The table below gives the volume per atom, minimum direct gap and density of 12 crystals that contain silicon, calculated with PBEsol in VASP 6.6.1.

<table>
<tr><th>crystal</th><th>structure</th><th>volume per atom (Å³)</th><th>minimum direct gap (eV)</th><th>density (g/cm³)</th></tr>
<tr><td>SiGePb2O8</td><td>Pm</td><td>11.3</td><td>0.311</td><td>7.91</td></tr>
<tr><td>SiGe2</td><td>P-3m1</td><td>21.8</td><td>0.670</td><td>4.41</td></tr>
<tr><td>Mg3Si2GeN6</td><td>P31m</td><td>11.2</td><td>0.915</td><td>3.53</td></tr>
<tr><td>Si4Ge</td><td>R-3m</td><td>20.5</td><td>1.215</td><td>2.99</td></tr>
<tr><td>SiGeSn2O8</td><td>C2/m</td><td>10.4</td><td>1.409</td><td>6.23</td></tr>
<tr><td>Zr2HfSiO8</td><td>P-4m2</td><td>10.5</td><td>1.755</td><td>6.80</td></tr>
<tr><td>HfSi2GeO8</td><td>Pm</td><td>9.3</td><td>1.935</td><td>6.45</td></tr>
<tr><td>HfSi2N4</td><td>P2_1/m</td><td>12.2</td><td>2.242</td><td>5.64</td></tr>
<tr><td>Zr2SiGeO8</td><td>Cm</td><td>12.5</td><td>3.634</td><td>4.54</td></tr>
<tr><td>BaGa2Si2O8</td><td>P-3</td><td>15.2</td><td>4.303</td><td>3.86</td></tr>
<tr><td>HfSi3O8</td><td>P3m1</td><td>19.8</td><td>4.596</td><td>2.73</td></tr>
<tr><td>HfSi3O8</td><td>Fmm2</td><td>20.4</td><td>4.956</td><td>2.65</td></tr>
</table>

Of all the crystals listed, SiGe2 has the largest volume per atom (21.8 Å³) and HfSi2GeO8 the smallest (9.3 Å³). Here density and volume per atom tend to go in opposite directions: where the density is higher, the volume per atom is mostly smaller. The tendency does not hold everywhere. Take SiGePb2O8 and SiGeSn2O8: SiGePb2O8 has the higher density, 7.91 g/cm³ against 6.23 g/cm³, but its volume per atom of 11.3 Å³ is larger than the 10.4 Å³ of SiGeSn2O8. For SiGePb2O8 the volume per atom is larger than for SiGeSn2O8, but the atoms are also heavier, at 53.6 u on average against 38.8 u. Because density is mean atomic mass over volume per atom, the heavier atoms explain why SiGePb2O8 is the denser of the two.